Table of maximum zone-centre phonon frequency without LO shift, mean nearest-neighbour distance, shear modulus and Poisson's ratio for crystals of space group Cmmm that contain oxygen

The table below lists the maximum zone-centre phonon frequency without LO shift, mean nearest-neighbour distance, shear modulus and Poisson's ratio of 13 crystals of space group Cmmm that contain oxygen, which I calculated with PET-OMat-S in UPET.

| crystal | max. phonon at Γ, no LO shift (cm⁻¹) | mean nearest-neighbour distance (Å) | shear modulus (GPa) | Poisson's ratio |
|---|---|---|---|---|
| MnSiO4 | 811.7 | 1.820 | 123.1 | 0.28 |
| SiTeO4 | 722.9 | 1.879 | 88.3 | 0.29 |
| TaV4RuO12 | 832.5 | 1.952 | 96.9 | 0.29 |
| TiNbMn2O8 | 740.9 | 1.957 | 91.0 | 0.29 |
| MnSnO4 | 710.5 | 1.957 | 75.8 | 0.31 |
| ZrGeO4 | 753.5 | 1.963 | 97.3 | 0.29 |
| Ta2NiO6 | 860.1 | 1.964 | 81.3 | 0.31 |
| InMoO4 | 736.3 | 2.002 | 76.5 | 0.31 |
| TiSnO4 | 734.9 | 2.002 | 92.5 | 0.29 |
| BaNi3O4 | 636.1 | 2.015 | 42.2 | 0.25 |
| Ta3RuO8 | 744.4 | 2.017 | 91.6 | 0.32 |
| MoSeO4 | 643.3 | 2.032 | 62.9 | 0.34 |
| Nb3WO8 | 689.6 | 2.050 | 91.3 | 0.32 |

- Of all entries, Ta2NiO6 shows the highest maximum zone-centre phonon frequency without LO shift (860.1 cm⁻¹), while BaNi3O4 shows the lowest maximum zone-centre phonon frequency without LO shift (636.1 cm⁻¹).
- Shear modulus and maximum zone-centre phonon frequency without LO shift broadly move together. Most crystals with a higher shear modulus also have a higher maximum zone-centre phonon frequency without LO shift.
- Not every crystal fits. Compared with Ta2NiO6, TiSnO4 has a higher shear modulus (92.5 GPa versus 81.3 GPa) but a lower maximum zone-centre phonon frequency without LO shift (734.9 cm⁻¹ versus 860.1 cm⁻¹).